The table lists the effective electron mass, formation energy and band gap of 6 crystals that contain germanium, all calculated with SCAN+rVV10 in VASP.

```
crystal          structure  electron mass (mₑ)  formation energy (eV/atom)  band gap (eV)
Mg2GeSnAs4             I-4                0.09                      -0.329           0.97
Mg2GeSnAs2P2            C2                0.13                      -0.346           1.45
InGeTe3              P-31m                0.15                      -0.199           0.63
TaIrGe        half-Heusler                0.27                      -0.830           1.09
Mg2GeSnO6             C2/m                0.29                      -2.285           3.09
AlGeP                 P3m1                0.35                      -0.428           0.91
```

On the whole, the crystals with the larger effective electron mass have the lower formation energy. InGeTe3 and Mg2GeSnAs4 break the tendency. The effective electron mass is larger for InGeTe3 (0.15 mₑ, against 0.09 mₑ), while the formation energy is higher for InGeTe3 (-0.199 eV/atom, against -0.329 eV/atom).